Table of electron affinity, ionisation energy and band gap for films that contain antimony

Here are 8 films that contain antimony. For each one we give the electron affinity, ionisation energy and band gap, calculated with r2SCAN+D3(BJ) in VASP. Before these calculations, the structures had been relaxed with r2SCAN.

| crystal | crystal structure | film | electron affinity (eV) | ionisation energy (eV) | band gap (eV) |
|---|---|---|---|---|---|
| InBSb2(11-20) | P3m1 | 8.1 Å | 4.2 | 4.622 | 0.376 |
| Al3SbPN(010) | Cm | 5.4 Å | 4.5 | 5.181 | 0.653 |
| AlInSbP(11-20) | R3m | 6.4 Å | 4.6 | 5.310 | 0.667 |
| Al5SbAs3P(010) | Cm | 8.1 Å | 4.1 | 5.593 | 1.488 |
| In2SbAs(11-20) | R3m | 4.5 Å | 3.6 | 5.170 | 1.557 |
| AlGaSbAs(11-20) | R3m | 4.2 Å | 3.6 | 5.433 | 1.805 |
| Al2GaSb2As(100) | Imm2 | 4.3 Å | 3.6 | 5.446 | 1.809 |
| CsSbF6(11-20) | R-3 | 11.3 Å | 3.8 | 9.980 | 6.221 |

In most cases a larger band gap goes with a higher ionisation energy. Take In2SbAs(11-20) and AlInSbP(11-20). The band gap of In2SbAs(11-20) is larger, 1.557 eV against 0.667 eV. But its ionisation energy is lower, 5.170 eV against 5.310 eV. The band gap spans a range from 0.376 eV for InBSb2(11-20) to 6.221 eV for CsSbF6(11-20).